Calculated maximum atomic spin moment and maximum gap near the Fermi level of point defects in crystals that contain oxygen

In VASP 6.6.1, with PBEsol, the maximum atomic spin moment and maximum gap near the Fermi level were calculated for 17 point defects in crystals that contain oxygen, and the table reports the results.

```
crystal    crystal structure                                                                  defect  max. spin moment of an atom (μB)  max. gap near the Fermi level (eV)
K2HgO2                I4/mmm                                              Al-doped, cell of 25 atoms                              0.08                               0.972
Al2O3                   C2/m                                                                 8.33% F                              0.11                               3.004
CaLaAlO4                I4mm                                              Zn-doped, cell of 35 atoms                              0.14                               2.919
MgZnO2                  R-3m  Zn vacancy, +2.4% biaxial strain in the (0001) plane, cell of 27 atoms                              0.15                               2.612
InCuO2                  R-3m                                               N-doped, cell of 28 atoms                              0.19                               0.532
GeO2                  P3_221                                                                11.1% Bi                              0.19                               1.911
MgZnCd2O4                 Pm                              Cd vacancy (site 1 of 2), cell of 31 atoms                              0.23                               0.742
MgZn2O3                 Pmm2                              Zn vacancy (site 1 of 3), cell of 23 atoms                              0.31                               1.468
LaLuTa2O8                 C2                                       Ta interstitial, cell of 25 atoms                              0.33                               2.518
ScBO3                   R-3c                                                                  25% Sn                              0.34                               2.258
SrTiO3      cubic perovskite                                                                 4.17% N                              0.40                               1.213
ZrTiPb2O6               Pmm2                                                                 8.33% F                              0.48                               2.133
Ti3PbO8                 Cmmm                              Ti vacancy (site 1 of 2), cell of 23 atoms                              0.51                               1.117
ZrHf3O8                P-4m2                                            Zr vacancy, cell of 47 atoms                              0.53                               3.653
ScZnAlO4                 R3m      Cu-doped, −3% biaxial strain in the (0001) plane, cell of 28 atoms                              0.57                               2.292
Ta2O5                   Pbam                                              Mo-doped, cell of 28 atoms                              0.65                               2.227
SiO2                P4_12_12                                            Si vacancy, cell of 23 atoms                              0.77                               3.812
```

No clear link between the maximum gap near the Fermi level and the maximum atomic spin moment appears among these crystals. Among these crystals, the Si vacancy in SiO2 has the largest maximum gap near the Fermi level, at 3.812 eV, while N-doped InCuO2 has the smallest, at 0.532 eV.